Listed in the table are the elastic constant C44, Young's modulus and density of 18 crystals of three elements, computed with SevenNet-0 using the SevenNet 0.13.0 code.

```
crystal    structure  C44 (GPa)  Young's modulus (GPa)  density (g/cm³)
ZrSi5C6         P3m1       35.5                  193.3            3.694
LuGaIn2       P4/mmm       19.0                   31.2            8.657
ScInN2        P4/mmm       91.8                  236.1            6.338
ThSbS         P4/nmm       18.0                   74.8            8.319
ScCuS2          R-3m        2.4                   38.0            3.272
MnCdTe2         P3m1        6.9                   21.7            5.124
ThGeTe        I4/mmm       30.7                   74.4            8.707
AlCoRh2        P-3m1       53.6                   73.0            9.223
Al2NiPt       I4/mmm       39.5                   63.9            9.517
Zn3Se2S        I-4m2       34.3                   65.0            4.759
GaIn3H12        R-3m       13.0                   36.1            2.905
K4HBr3        P4/mmm        6.5                   21.4            2.353
Sc2CdO4       spinel       64.0                  136.3            4.704
CaCuO2        P4/mmm       31.0                  148.9            4.690
Be4CdCu        F-43m       35.8                  101.5            5.601
Mn3Al3Ir2      P-6m2       31.7                  114.7            8.428
CuRh2Mo2        I4mm       70.9                  129.6           10.517
CoRuSi2       P4/mmm       47.6                  121.8            7.583
```

The elastic constant C44 follows the Young's modulus fairly well here. In most pairs of crystals, the one with the higher Young's modulus also has the higher elastic constant C44. One exception is worth pointing out: CaCuO2 has a higher Young's modulus than AlCoRh2 (148.9 GPa against 73.0 GPa), but its elastic constant C44 is lower, 31.0 GPa compared with 53.6 GPa.